Using VASP with LDA, we obtained the lattice parameter c and minimum direct gap of 6 crystals of space group P-6, listed below.

| crystal | c (Å) | minimum direct gap (eV) |
|---|---|---|
| Al3P3N8 | 2.85 | 0.41 |
| Si3Ge3N8 | 2.98 | 3.36 |
| Hf3Si3N8 | 3.12 | 2.35 |
| Zr3Si3N8 | 3.13 | 2.06 |
| Nb3Al3N8 | 3.25 | 1.35 |
| Ta3Al3N8 | 3.25 | 1.74 |

The minimum direct gap is largest for Si3Ge3N8 (3.36 eV) and smallest for Al3P3N8 (0.41 eV). We find no clear connection between the lattice parameter c and the minimum direct gap in this set. The 3 crystals that contain silicon have a mean minimum direct gap of 2.59 eV, compared with 1.17 eV for the rest.